## A survey of elastic constant C11 and lattice parameter c in crystals of space group P-62m that contain palladium

For 11 crystals of space group P-62m that contain palladium, we collect here the elastic constant C11 and lattice parameter c as calculated with PBEsol using the unnamed plane-wave code.

| crystal | C11 (GPa) | c (Å) |
|---|---|---|
| Zr3Al3PdRh2 | 234 | 3.43 |
| Zr3Al3PdIr2 | 257 | 3.44 |
| TiPdSi | 295 | 3.70 |
| NbPdSi | 344 | 3.78 |
| TaPdSi | 355 | 3.79 |
| ZrPdSi | 264 | 3.85 |
| YCdPd | 131 | 3.87 |
| ScPdSi | 237 | 3.91 |
| Zr3Al3Cu2Pd | 220 | 4.01 |
| Zr3Al3Ag2Pd | 199 | 4.11 |
| Pd5Mo | 341 | 4.44 |

Within this table, the elastic constant C11 and the lattice parameter c show no clear relation to each other.